Minimum optical phonon frequency and net spin moment per atom of crystals of three elements

The table lists minimum optical phonon frequency and net spin moment per atom for 13 crystals of three elements. All values were calculated with r2SCAN in the unnamed code.

| crystal | min. optical phonon at Γ (cm⁻¹) | net moment per atom (μB) |
|---|---|---|
| GdTaO4 (P2/c) | 106 | 1.2 |
| K2RhF6 (P-3m1) | 58 | 0.1 |
| Al4CoNi3 (P4/mmm) | 160 | 0.2 |
| TiPtSi (half-Heusler) | 256 | 0.1 |
| MnNiF6 (R-3) | 143 | 0.6 |
| ScCrO3 (R3c) | 229 | 0.0 |
| Ni3SO6 (R3) | 165 | 0.6 |
| GaFe2Co (F-43m) | 209 | 1.6 |
| FeNiSb (half-Heusler) | 179 | 1.3 |
| NiWO4 (P2/c) | 96 | 0.3 |
| InMoO4 (Cmmm) | -57 | 0.2 |
| VPb2O4 (I4/mmm) | -71 | 0.1 |
| MnAlNi2 (Heusler) | 195 | 1.2 |

The largest net spin moment per atom belongs to GaFe2Co (1.6 μB), and the smallest net spin moment per atom to ScCrO3 (0.0 μB). In this table the net spin moment per atom neither rises nor falls with the minimum optical phonon frequency in any clear way.

Negative values in the table mark imaginary frequencies. An imaginary mode means the structure is not stable in this form.